For 13 crystals of space group P-6m2, the table reports the maximum atomic spin moments as calculated with PBEsol in GPAW. The calculations do not produce the mean atomic mass. The formula alone determines it. These calculations say nothing about whether every crystal listed here can be made, and some are known only on paper.

| crystal | max. spin moment of an atom (μB) | mean atomic mass (u) |
|---|---|---|
| Co6NiPt | 1.73 | 76 |
| Mn4Te3Se | 3.51 | 85 |
| GaIn2FeS6 | 2.05 | 55 |
| GaCo2Pt2Ge | 1.16 | 108 |
| Nb2CrN3 | 1.19 | 47 |
| Mn3Fe3Ge2 | 1.61 | 60 |
| Y2Fe2Ni6CuPt | 2.57 | 75 |
| Mn3Fe3GeSn | 1.75 | 65 |
| GaFe2Si | 1.54 | 52 |
| Mn2InSb | 2.35 | 87 |
| BaSrMn2O6 | 2.66 | 43 |
| Lu2MoN2O2 | 0.58 | 72 |
| V3Mn3Sn2 | 1.46 | 69 |

Mn4Te3Se shows the largest maximum atomic spin moment in the table, at 3.51 μB, while Lu2MoN2O2 shows the smallest maximum atomic spin moment, at 0.58 μB. In these crystals, the mean atomic mass does not follow the maximum atomic spin moment in any clear way. The 6 crystals that contain manganese have a mean maximum atomic spin moment of 2.22 μB, the others a mean of 1.55 μB.